Crystals that contain magnesium: minimum direct gaps

So far, 9 crystals that contain magnesium have been calculated with r2SCAN+D4 in the unnamed code, and their minimum direct gaps are listed in the table. These results rest on structures relaxed earlier with r2SCAN. Only the mean atomic mass does not come from the calculations, since it follows directly from the formula.

```
crystal            mean atomic mass (u)  minimum direct gap (eV)
NaMgF3 (Pnma)                      20.9                    8.046
Mg5Zn2O7 (C2/m)                    26.0                    4.476
MgSiP2 (I-42d)                     28.6                    1.617
Mg4Zn3O7 (R-3m)                    29.0                    2.690
MgS2 (R-3m)                        29.5                    1.431
MgZn4S5 (Imm2)                     44.6                    2.901
MgZn3Cd2O6 (P31m)                  45.1                    1.135
MgZn2Cd3O6 (P31m)                  49.0                    0.768
MgZnSe2 (P3m1)                     61.9                    2.240
```

The largest minimum direct gap in the table belongs to NaMgF3, at 8.046 eV, and the smallest to MgZn2Cd3O6, at 0.768 eV. Where the minimum direct gap is larger, the mean atomic mass is usually lower. Against this trend, MgZn4S5 has a larger minimum direct gap than MgSiP2 (2.901 eV and 1.617 eV), but its mean atomic mass of 44.6 u is higher than the 28.6 u of MgSiP2.